# Point defects in crystals that contain tellurium: density of states near the Fermi level, change in volume per atom and substitution energy

Each row holds one of 14 point defects in crystals that contain tellurium, with its density of states near the Fermi level, change in volume per atom and substitution energy as calculated by r2SCAN+D3(BJ) in VASP.

| crystal | crystal structure | defect | DOS within 0.4 eV of the Fermi level (states/eV per atom) | change in volume (%) | substitution energy (eV) |
|---|---|---|---|---|---|
| PtTe2 | CdI2 type | I-doped, cell of 27 atoms | 0.367 | 1.38 | 0.467 |
| TiSnTe2S2 | P3m1 | P-doped, cell of 24 atoms | 0.331 | -0.32 | 1.159 |
| PtTeS | P-3m1 | Cl-doped, cell of 24 atoms | 0.309 | 2.08 | -0.257 |
| MoTeSe | Pm | Br-doped, cell of 24 atoms | 0.291 | 1.25 | -0.355 |
| HfTe2 | CdI2 type | Ta-doped, cell of 27 atoms | 0.282 | -1.79 | 2.090 |
| ZrHf2Te2Se4 | P3m1 | I-doped, cell of 36 atoms | 0.272 | 1.30 | 0.699 |
| TaWTeS3 | P3m1 | Sb-doped, cell of 24 atoms | 0.266 | 3.24 | 4.535 |
| Hf3Te4S2 | P3m1 | I-doped, cell of 36 atoms | 0.251 | -0.29 | -0.277 |
| HfTiTe2Se2 | Pm | As-doped, cell of 24 atoms | 0.225 | -1.58 | 0.899 |
| ZrHfTeSe3 | P3m1 | Bi-doped, cell of 24 atoms | 0.219 | -0.38 | 1.726 |
| ZrTiTeSe3 | Pm | Al-doped, cell of 24 atoms | 0.215 | 0.42 | 1.820 |
| ZrHfTe2Se2 | P-3m1 | In-doped, cell of 24 atoms | 0.206 | 1.61 | 2.768 |
| HfSiTe | P4/nmm | Se-doped, cell of 24 atoms | 0.200 | -1.48 | -0.889 |
| Pt3TeSe5 | P3m1 | Ga-doped, cell of 36 atoms | 0.188 | -0.38 | -0.454 |

The substitution energy ranges from -0.889 eV for Se-doped HfSiTe to 4.535 eV for Sb-doped TaWTeS3. The change in volume per atom and the substitution energy show no clear relation in this table. The mean substitution energy is -0.081 eV among the 3 crystals that contain platinum and 1.289 eV among the others.